### Maximum atomic spin moment and maximum gap near the Fermi level of hafnium vacancies

The maximum atomic spin moment and maximum gap near the Fermi level of 8 hafnium vacancies are collected here. Each value is the result of a calculation with r2SCAN in VASP. Before these calculations, the structures had been relaxed with PBEsol.

| crystal | crystal structure | defect | max. spin moment of an atom (μB) | max. gap near the Fermi level (eV) |
|---|---|---|---|---|
| ZrHfO4 | P-4m2 | Hf vacancy, cell of 23 atoms | 0.647 | 2.821 |
| HfGeO4 | I4_1/a | Hf vacancy, cell of 23 atoms | 0.255 | 4.378 |
| Rb2Hf2O5 | P4/mmm | Hf vacancy, cell of 35 atoms | 0.501 | 2.752 |
| HfO2 | P2_1/c | Hf vacancy, cell of 23 atoms | 0.646 | 4.231 |
| HfTi3O8 | P-4m2 | Hf vacancy, cell of 47 atoms | 0.711 | 1.699 |
| Hf3Ti3N4O6 | Cm | Hf vacancy (site 1 of 3), cell of 47 atoms | 1.158 | 1.069 |
| HfZn2GeO6 | R3 | Hf vacancy, cell of 39 atoms | 0.378 | 3.433 |
| HfSnO4 | Cmmm | Hf vacancy, cell of 23 atoms | 0.631 | 2.665 |

The maximum atomic spin moment mostly runs against the maximum gap near the Fermi level. A larger maximum gap near the Fermi level usually comes with a smaller maximum atomic spin moment. Compare the Hf vacancy in ZrHfO4 with the Hf vacancy in HfSnO4. With 2.821 eV against 2.665 eV, the Hf vacancy in ZrHfO4 has the larger maximum gap near the Fermi level. Its maximum atomic spin moment, however, is larger, at 0.647 μB against 0.631 μB. At one end of the maximum gap near the Fermi level column stands the Hf vacancy in HfGeO4 with 4.378 eV. At the other end stands the Hf vacancy in Hf3Ti3N4O6 with 1.069 eV.